**Density of states near the Fermi level and Fermi velocity in a set of crystals that contain nitrogen**

In the following table I have gathered the density of states near the Fermi level and Fermi velocity of 11 crystals that contain nitrogen, which were obtained from LDA calculations carried out in Quantum ESPRESSO 7.5. The geometries were not relaxed as part of these calculations, but had been relaxed beforehand with PBEsol. The column for mean atomic mass follows from the formula alone and is therefore not a calculated result.

```
crystal  structure  DOS within 0.2 eV of the Fermi level (states/eV per atom)  mean Fermi velocity (×10⁵ m/s)  mean atomic mass (u)
AlBAsN          Cm                                                       0.21                           9.006                    32
Zr2CN       P4/mmm                                                       0.25                           7.945                    52
Zr2CN         R-3m                                                       0.25                           8.129                    52
HfSiCN         R3m                                                       0.25                           6.519                    58
HfTiCN         R3m                                                       0.30                           6.590                    63
NbVN2        P-6m2                                                       0.32                           3.247                    43
HfTiN2      P4/mmm                                                       0.39                           7.659                    64
NbMoN2       P-3m1                                                       0.39                           6.087                    54
MoN      NiAs type                                                       0.46                           6.969                    55
RuWN2         R-3m                                                       0.59                           5.472                    78
TaNbCN        P3m1                                                       0.61                           3.759                    75
```

The mean atomic mass and the density of states near the Fermi level appear to be linked, since a higher mean atomic mass generally comes with a higher density of states near the Fermi level in this set. HfSiCN does not follow this trend, however: its mean atomic mass is higher than that of NbVN2 (58 u against 43 u), yet its density of states near the Fermi level, 0.25 states/eV per atom, is lower than the 0.32 states/eV per atom of NbVN2. The same kind of deviation also appears for HfTiCN and NbMoN2. Although HfTiCN has the higher mean atomic mass, with 63 u compared to 54 u for NbMoN2, its density of states near the Fermi level is lower, at 0.30 states/eV per atom against 0.39 states/eV per atom. The two ends of the range of density of states near the Fermi level are TaNbCN, with the highest density of states near the Fermi level of 0.61 states/eV per atom, and AlBAsN, with the lowest density of states near the Fermi level of 0.21 states/eV per atom.